We computed the elastic constant C12 and Young's modulus of 14 crystals of space group I4/mmm with PET-OMat-S in UPET 0.3.1. The values are listed below.

| crystal | C12 (GPa) | Young's modulus (GPa) |
|---|---|---|
| SrLi2Ga2 | 1 | 36.0 |
| EuMnSb2 | 15 | 50.1 |
| Rb5Cd2As3 | 17 | 26.2 |
| AlPb2 | 29 | 14.6 |
| Zn5Te4S | 32 | 25.4 |
| NaFe2Sb2 | 38 | 28.7 |
| Y2In3N5 | 51 | 238.5 |
| Pt8SiGe3 | 98 | 151.4 |
| TiH2 | 103 | 27.2 |
| Ta3Nb2 | 155 | 60.0 |
| V2W | 157 | 115.8 |
| WMo8 | 157 | 298.9 |
| Mn3Fe2 | 160 | 188.4 |
| Ti2Nb3N5 | 265 | 314.2 |

The elastic constant C12 ranges from 1 GPa for SrLi2Ga2 to 265 GPa for Ti2Nb3N5. In most cases, a higher Young's modulus goes together with a higher elastic constant C12. A comparison of SrLi2Ga2 with Zn5Te4S runs against this tendency: SrLi2Ga2 has a higher Young's modulus (36.0 GPa against 25.4 GPa), and yet its elastic constant C12, 1 GPa, is lower than the 32 GPa of Zn5Te4S.